### Films that contain caesium and their calculated electron affinity, minimum direct gap and ionisation energy

The table below lists the electron affinity, minimum direct gap and ionisation energy of 6 films that contain caesium, all calculated with PBEsol in SIESTA. Before these calculations, the structures were relaxed with a different method, PBE.

| crystal | crystal structure | film | electron affinity (eV) | minimum direct gap (eV) | ionisation energy (eV) |
|---|---|---|---|---|---|
| CsMgCl3(11-20) | P6_3/mmc | 7.5 Å | 1.40 | 5.2 | 6.64 |
| CsTlICl(110) | P4mm | 7.0 Å | 1.58 | 3.4 | 4.95 |
| CsGaS2(001) | C2/c | 11.0 Å | 2.21 | 2.8 | 4.97 |
| CsNaAu2(110) | P4/mmm | 5.6 Å | 2.79 | 0.7 | 3.08 |
| CsKPtBr3Cl3(11-20) | R3m | 3.7 Å | 4.47 | 1.8 | 6.31 |
| Cs2PtI3Cl3(11-20) | R3m | 12.1 Å | 4.63 | 1.1 | 5.74 |

As a rule, though not always, a crystal with a larger minimum direct gap has a smaller electron affinity. CsKPtBr3Cl3(11-20) and CsNaAu2(110) show that the rule can fail. The minimum direct gap is larger for CsKPtBr3Cl3(11-20) (1.8 eV) than for CsNaAu2(110) (0.7 eV), whereas the electron affinity is larger for CsKPtBr3Cl3(11-20) (4.47 eV) than for CsNaAu2(110) (2.79 eV).